We calculate the minimum direct gaps of 16 crystals that contain titanium with optB86b-vdW, running VASP 6.6.1, and collect the results in this table. We take the crystal structures from relaxations carried out with PBEsol. The formula alone fixes the mean atomic mass, so this column is not a calculated result.

| crystal | minimum direct gap (eV) | mean atomic mass (u) |
|---|---|---|
| Mg2TiO4 (P-3m1) | 4.49 | 22.9 |
| TiO2 (P4_2/mnm) | 1.86 | 26.6 |
| TiO2 (Pbcn) | 2.68 | 26.6 |
| Ca2ZrTiO6 (I4/m) | 2.90 | 31.5 |
| SrCaTi2O6 (R3m) | 2.21 | 31.9 |
| Ti2SnO6 (C222) | 3.54 | 34.5 |
| Sr2ZrTiO6 (P4mm) | 2.27 | 41.0 |
| Sr2ZrTiO6 (P4/mmm) | 2.07 | 41.0 |
| Ce2TiO6 (P-3m1) | 1.09 | 47.1 |
| ZrHf2TiO8 (Pm) | 3.05 | 52.0 |
| BaTiS4 (C2/c) | 1.44 | 52.2 |
| ZrTiPb2O6 (Pmm2) | 2.33 | 64.9 |
| ZrTiPb2O6 (Amm2) | 2.23 | 64.9 |
| ZrTiPb2O6 (I4/m) | 2.26 | 64.9 |
| Zr2TiPb3O9 (Pm) | 2.80 | 66.4 |
| HfTiPb2O6 (Amm2) | 2.27 | 73.7 |

We see no clear link between the mean atomic mass and the minimum direct gap across this table. ZrHf2TiO8 and BaTiS4 match closely in mean atomic mass (52.0 u against 52.2 u) and still differ clearly in minimum direct gap (3.05 eV against 1.44 eV).